### The band gap, effective electron mass and effective hole mass of crystals of three elements

In the table, 6 crystals of three elements appear with their band gap, effective electron mass and effective hole mass. Each value was calculated with PW91+SOC in GPAW. The structures used here had first been relaxed with a different method, PBEsol.

```json
[
  {"crystal": "Ga3SbP2", "structure": "I-4m2", "band gap (eV)": 0.348, "electron mass (mₑ)": 0.1, "hole mass (mₑ)": 0.106},
  {"crystal": "GaInN2", "structure": "P-4m2", "band gap (eV)": 0.369, "electron mass (mₑ)": 0.1, "hole mass (mₑ)": 0.134},
  {"crystal": "InBN2", "structure": "P-4m2", "band gap (eV)": 0.812, "electron mass (mₑ)": 0.2, "hole mass (mₑ)": 0.306},
  {"crystal": "Al4AsP3", "structure": "P-43m", "band gap (eV)": 1.248, "electron mass (mₑ)": 0.3, "hole mass (mₑ)": 0.315},
  {"crystal": "Al4As3P", "structure": "P-43m", "band gap (eV)": 1.274, "electron mass (mₑ)": 0.3, "hole mass (mₑ)": 0.254},
  {"crystal": "ScInN2", "structure": "P-4m2", "band gap (eV)": 1.295, "electron mass (mₑ)": 0.3, "hole mass (mₑ)": 1.131}
]
```

Of all entries, ScInN2 had the largest effective hole mass (1.131 mₑ) and Ga3SbP2 the smallest effective hole mass (0.106 mₑ). When the crystals were compared by effective hole mass and by band gap, a larger effective hole mass was mostly matched by a larger band gap. Comparing InBN2 with Al4As3P gave a counterexample. The effective hole mass of InBN2, 0.306 mₑ, was larger than that of Al4As3P, 0.254 mₑ, whereas its band gap, 0.812 eV, was smaller than the 1.274 eV found for Al4As3P.